Calculated maximum zone-centre phonon frequency without LO shift, bulk modulus, elastic constant C11 and minimum optical phonon frequency of crystals of space group P4/mmm

For each of 9 crystals of space group P4/mmm, the maximum zone-centre phonon frequency without LO shift, bulk modulus, elastic constant C11 and minimum optical phonon frequency given in the table were obtained from PBE calculations carried out with SIESTA.

| crystal | max. phonon at Γ, no LO shift (cm⁻¹) | bulk modulus (GPa) | C11 (GPa) | min. optical phonon at Γ (cm⁻¹) |
|---|---|---|---|---|
| La2ZnAu | 135 | 57.3 | 81.48 | 60.82 |
| Cs5ICl4 | 149 | 11.7 | 19.86 | -30.40 |
| Rb5ICl4 | 164 | 13.2 | 21.46 | -37.96 |
| K5ICl4 | 190 | 14.6 | 23.59 | -45.18 |
| TaCo2Rh | 246 | 252.5 | 385.75 | 131.46 |
| Li2MgSn | 348 | 31.5 | 77.19 | 137.99 |
| LiHgO | 390 | 77.0 | 164.12 | 126.45 |
| SrZnO2 | 470 | 106.0 | 182.91 | -253.34 |
| Ba2ZrSnO6 | 686 | 139.7 | 270.77 | 83.11 |

Ranked by elastic constant C11, the crystals fall in precisely the order they take when ranked by bulk modulus. The highest bulk modulus in the table belongs to TaCo2Rh, with 252.5 GPa. At the other end of the range lies Cs5ICl4, with 11.7 GPa.

Where a phonon frequency in the table is listed as negative, it stands for an imaginary frequency, and the structure is accordingly not stable in this form.